Computed Debye temperature, elastic constant C11 and longitudinal speed of sound for crystals of space group P-6m2 that contain silicon

All values in the table were calculated with PET-OMAD-S using UPET 0.3.1. They cover the Debye temperature, elastic constant C11 and longitudinal speed of sound of 13 crystals of space group P-6m2 that contain silicon.

| crystal | elastic Debye temperature (K) | C11 (GPa) | longitudinal speed of sound (km/s) |
|---|---|---|---|
| Nb2SiC | 530 | 288.8 | 6.912 |
| La2Y2Si3 | 177 | 73.1 | 4.035 |
| W2SiC | 487 | 429.3 | 5.993 |
| SiSn | 283 | 97.8 | 4.612 |
| Ta6AlSiC4 | 428 | 339.5 | 5.436 |
| TiMoSi2 | 466 | 180.7 | 6.582 |
| ZrTiSi2 | 481 | 178.8 | 6.738 |
| SiGe | 409 | 140.8 | 5.896 |
| BaAlSi | 328 | 108.4 | 4.867 |
| SiC | 989 | 435.1 | 11.017 |
| TiWSi2 | 406 | 201.4 | 5.762 |
| TiMoSiGe | 413 | 168.9 | 5.870 |
| Mo2SiC | 613 | 387.8 | 7.519 |

SiC marks the upper end of the elastic constant C11 range with 435.1 GPa, and La2Y2Si3 the lower end with 73.1 GPa. Across the table, Debye temperature and elastic constant C11 largely rise together. ZrTiSi2 and Ta6AlSiC4 do not follow this: ZrTiSi2 has the higher Debye temperature (481 K against 428 K), but its elastic constant C11 is lower (178.8 GPa against 339.5 GPa).